**Table of films with (100) faces with minimum direct gap, electron affinity and mean nearest-neighbour distance**

This table covers 11 films with (100) faces. It shows the minimum direct gap, electron affinity and mean nearest-neighbour distance of each. The values were computed with PBE, using VASP.

| crystal | crystal structure | film | minimum direct gap (eV) | electron affinity (eV) | mean nearest-neighbour distance (Å) |
|---|---|---|---|---|---|
| SiO2(100) | P4_2/mnm | 10.6 Å | 4.553 | 4.0 | 1.7505 |
| TiO2(100) | – | 9 Å, O at the surface | 2.397 | 5.3 | 1.8556 |
| NbGaO4(100) | Cmmm | 6.5 Å | 1.976 | 5.7 | 1.8557 |
| ScAlGa2O6(100) | – | 12 Å, Sc at the surface | 3.307 | 3.2 | 1.8744 |
| Ga3InO6(100) | – | 12 Å, In at the surface | 2.004 | 4.7 | 1.9003 |
| GaInO3(100) | C2/m | 19.4 Å | 1.575 | 5.1 | 1.9283 |
| ZrO2(100) | P4_2/nmc | 9.1 Å | 3.042 | 2.2 | 2.0673 |
| Mg2Zn3O5(100) | C2/m | 13.6 Å | 1.751 | 3.9 | 2.0836 |
| InCuSe2(100) | Pmn2_1 | 6.2 Å | 0.631 | 4.4 | 2.4564 |
| Na2PdAs2(100) | Cmcm | 6.0 Å | 0.566 | 2.2 | 2.6601 |
| In5Sb4As(100) | I-4m2 | 7.0 Å | 0.463 | 4.3 | 2.8152 |

Crystals with a larger mean nearest-neighbour distance mostly have a smaller minimum direct gap. This is a tendency, not a strict rule. An exception: ZrO2(100) has a mean nearest-neighbour distance of 2.0673 Å, above the 1.8557 Å of NbGaO4(100). Its minimum direct gap, 3.042 eV, is larger than the 1.976 eV of NbGaO4(100).

ScAlGa2O6(100) and TiO2(100) are also an exception. ScAlGa2O6(100) has the larger mean nearest-neighbour distance, with 1.8744 Å against 1.8556 Å. Yet its minimum direct gap is larger, with 3.307 eV against 2.397 eV. 8 crystals contain oxygen. Their mean minimum direct gap is 2.576 eV. The mean for the others is 0.553 eV.